## Table of lattice parameter c and density for crystals of space group R-3m that contain phosphorus

7 crystals of space group R-3m that contain phosphorus listed. Their lattice parameter c and density were calculated with revTPSS, run in VASP 6.6.1.

| crystal | c (Å) | density (g/cm³) |
|---|---|---|
| K4SnP2 | 27.38 | 2.1 |
| K4CdP2 | 27.26 | 2.1 |
| K4ZnP2 | 26.14 | 2.0 |
| AlP | 19.71 | 2.3 |
| Ca3P2O8 | 18.78 | 3.4 |
| Ca2MgP2O8 | 18.22 | 3.4 |
| Fe2PBr | 17.22 | 6.3 |

Fe2PBr has the highest density in the table, 6.3 g/cm³. K4ZnP2 has the lowest, 2.0 g/cm³. Density and lattice parameter c tend to move in opposite directions here. There are exceptions. K4SnP2 and K4ZnP2 go against this. Density: 2.1 g/cm³ for K4SnP2, 2.0 g/cm³ for K4ZnP2. Lattice parameter c: 27.38 Å for K4SnP2, 26.14 Å for K4ZnP2. So K4SnP2 has the higher density but the larger lattice parameter c. Of these crystals, 3 contain potassium. Their densities average 2.1 g/cm³, against 3.8 g/cm³ for the others.